The table below lists the effective electron mass and effective hole mass of 6 crystals of space group Cmmm that contain oxygen, which I calculated with WC in FLEUR MaX-R8.1. Before these runs, the structures had already been relaxed with PBEsol. The mean atomic mass was not a result of the calculations but followed from the formula.

<table>
<tr><th>crystal</th><th>electron mass (mₑ)</th><th>hole mass (mₑ)</th><th>mean atomic mass (u)</th></tr>
<tr><td>TiSiO4</td><td>0.824</td><td>1.737</td><td>23</td></tr>
<tr><td>SiGeO4</td><td>0.341</td><td>1.263</td><td>27</td></tr>
<tr><td>ScNbO4</td><td>0.830</td><td>2.070</td><td>34</td></tr>
<tr><td>SnSiO4</td><td>0.271</td><td>1.364</td><td>35</td></tr>
<tr><td>HfSiO4</td><td>0.519</td><td>1.699</td><td>45</td></tr>
<tr><td>HfGeO4</td><td>0.338</td><td>1.681</td><td>53</td></tr>
</table>

Crystals with a larger effective hole mass mostly had a larger effective electron mass as well. This did not hold for SnSiO4 compared with SiGeO4. With a larger effective hole mass of 1.364 mₑ against 1.263 mₑ, SnSiO4 still had a smaller effective electron mass, 0.271 mₑ against 0.341 mₑ.